Crystals of space group R-3m: volume per atom, density of states near the Fermi level and density

For 11 crystals of space group R-3m we compute the volume per atom, density of states near the Fermi level and density with r2SCAN+SOC, using the unnamed plane-wave code, and collect the results in the table below. We derive the mean atomic mass from the formula alone, not from the calculations.

| crystal | volume per atom (Å³) | mean atomic mass (u) | DOS within 0.2 eV of the Fermi level (states/eV per atom) | density (g/cm³) |
|---|---|---|---|---|
| ZrTiC2 | 11.6 | 40.8 | 0.135 | 5.83 |
| ZrVC2 | 10.9 | 41.5 | 0.435 | 6.34 |
| ZrNbC2 | 12.1 | 52.0 | 0.308 | 7.16 |
| InCu2N | 13.5 | 64.0 | 0.497 | 7.88 |
| YHfN2 | 12.9 | 73.9 | 0.214 | 9.53 |
| ZrHfC2 | 12.8 | 73.4 | 0.126 | 9.56 |
| WB3 | 9.1 | 54.1 | 0.088 | 9.83 |
| ZrTaC2 | 12.0 | 74.0 | 0.273 | 10.27 |
| ZrHfN2 | 11.8 | 74.4 | 0.306 | 10.45 |
| CuAuSn | 19.0 | 126.4 | 0.339 | 11.05 |
| Ta3Mo2 | 16.9 | 146.9 | 0.743 | 14.42 |

Among these crystals, Ta3Mo2 has the highest density, 14.42 g/cm³, and ZrTiC2 the lowest, 5.83 g/cm³. The table shows a general tendency for the density to rise as the mean atomic mass rises. Compare YHfN2 with WB3. The mean atomic mass of YHfN2 is higher (73.9 u against 54.1 u), while its density is lower (9.53 g/cm³ against 9.83 g/cm³). Although the atoms of YHfN2 weigh more than those of WB3, YHfN2 has the lower density. Its atoms occupy more space, 12.9 Å³ against 9.1 Å³, and this outweighs their greater mass. We see a steady rise in the density when a single element moves down its group: ZrVC2 6.34 g/cm³, ZrNbC2 7.16 g/cm³, ZrTaC2 10.27 g/cm³.